**Crystals of four elements compared by density and effective hole mass**

Each row gives one of 16 crystals of four elements. The columns hold the density and effective hole mass, as calculated with r2SCAN in VASP 6.6.1.

```
crystal      structure  density (g/cm³)  hole mass (mₑ)
K2SeBr3Cl3         R3m            3.132           1.897
Al4As2PN            Cm            3.390           0.374
Ga3InCd2S8          C2            4.006           0.615
In6Te2SeS12       I4/m            4.278           1.772
BaZrAl2O6       P2_1/c            4.600           1.507
ScAlGaN3          P3m1            5.233           0.700
AlGaIn2Sb4          Cm            5.265           0.068
Li4TaNb3O12         R3            5.350           2.034
AgHgPS3             Cc            5.457           1.367
ZnPb3Se2S2        P3m1            5.931           0.634
LaCuSO          P4/nmm            6.167           0.880
CsRbPt3S4         Cmmm            6.487           1.251
Tl3AsSe2S           Cm            7.089           0.444
KScHf2O6         I-42m            7.114           1.227
Ba2BiSbO6          R-3            7.404           0.766
TiZnGaIr         F-43m           10.824           0.485
```

The highest density here is 10.824 g/cm³, for TiZnGaIr. The lowest is 3.132 g/cm³, for K2SeBr3Cl3. The effective hole mass and the density show no clear relation in this table.